**Ionisation energy, electron affinity and band gap in a set of films that contain tin**

Using SIESTA with PW91, we calculated the ionisation energy, electron affinity and band gap for 7 films that contain tin. The table shows what came out. The geometries were not relaxed in this step, but earlier with PBE.

```json
[
  {"crystal": "CaMg2Sn2S5(100)", "crystal structure": "I4/mmm", "film": "8.0 Å", "ionisation energy (eV)": 4.55, "electron affinity (eV)": 3.11, "band gap (eV)": 1.440},
  {"crystal": "Sn4PbTe2S3(11-20)", "crystal structure": "R3m", "film": "8.6 Å", "ionisation energy (eV)": 4.49, "electron affinity (eV)": 3.52, "band gap (eV)": 0.966},
  {"crystal": "Mg2SiSnN4(100)", "crystal structure": "I-4", "film": "4.7 Å", "ionisation energy (eV)": 4.28, "electron affinity (eV)": 3.55, "band gap (eV)": 0.728},
  {"crystal": "Si4GeSn(010)", "crystal structure": "Imm2", "film": "8.1 Å, H-capped", "ionisation energy (eV)": 4.54, "electron affinity (eV)": 3.62, "band gap (eV)": 0.925},
  {"crystal": "Ge2SnTe2Se(010)", "crystal structure": "Cm", "film": "8.5 Å", "ionisation energy (eV)": 4.73, "electron affinity (eV)": 3.93, "band gap (eV)": 0.799},
  {"crystal": "Si3Ge4Sn2C(010)", "crystal structure": "Cm", "film": "3.9 Å", "ionisation energy (eV)": 4.85, "electron affinity (eV)": 4.17, "band gap (eV)": 0.678},
  {"crystal": "GeSnO4(010)", "crystal structure": "Cmmm", "film": "10.0 Å", "ionisation energy (eV)": 7.12, "electron affinity (eV)": 6.37, "band gap (eV)": 0.746}
]
```

The largest band gap belongs to CaMg2Sn2S5(100) (1.440 eV). The smallest band gap belongs to Si3Ge4Sn2C(010) (0.678 eV). As a rule of thumb for this table, the electron affinity is smaller in crystals whose band gap is larger. The tendency does not hold everywhere. Compare Ge2SnTe2Se(010) and Mg2SiSnN4(100): the band gap is 0.799 eV for Ge2SnTe2Se(010) and 0.728 eV for Mg2SiSnN4(100), while the electron affinity is 3.93 eV for Ge2SnTe2Se(010) and 3.55 eV for Mg2SiSnN4(100), so the electron affinity of Ge2SnTe2Se(010) is larger. Among the crystals that contain germanium, 4 in all, the mean band gap is 0.787 eV, while the remaining crystals average 1.045 eV.